Calculated mean nearest-neighbour distance and surface energy of films with (001) faces

Here 8 films with (001) faces are compared by their mean nearest-neighbour distance and surface energy, each value calculated with PW91 as implemented in SIESTA 5.4.2.

| crystal | crystal structure | film | mean nearest-neighbour distance (Å) | surface energy (J/m²) |
|---|---|---|---|---|
| BaO2(001) | I4/mmm | 3.5 Å | 1.97 | 0.30 |
| WMo2(001) | Fmmm | 6.7 Å | 2.69 | 2.98 |
| NiCu2(001) | I4/mmm | 5.3 Å | 2.49 | 1.87 |
| Cr3S4(001) | C2/m | 10.8 Å | 2.29 | 1.42 |
| ZnS2(001) | Pa-3 | 12.0 Å | 2.24 | 0.30 |
| PtSi(001) | Pnma | 12.0 Å | 2.43 | 1.53 |
| MgO(001) | rock salt | 8.4 Å | 2.13 | 1.01 |
| NiSi(001) | P2_13 | 6.7 Å | 2.33 | 0.99 |

As a rule, though not without exceptions, a higher surface energy goes together with a larger mean nearest-neighbour distance in this table. Cr3S4(001) runs against this trend. Its surface energy is higher than that of NiSi(001) (1.42 J/m² against 0.99 J/m²), yet its mean nearest-neighbour distance is smaller (2.29 Å against 2.33 Å). At the top of the range stands WMo2(001), with a mean nearest-neighbour distance of 2.69 Å. At the bottom stands BaO2(001), with 1.97 Å.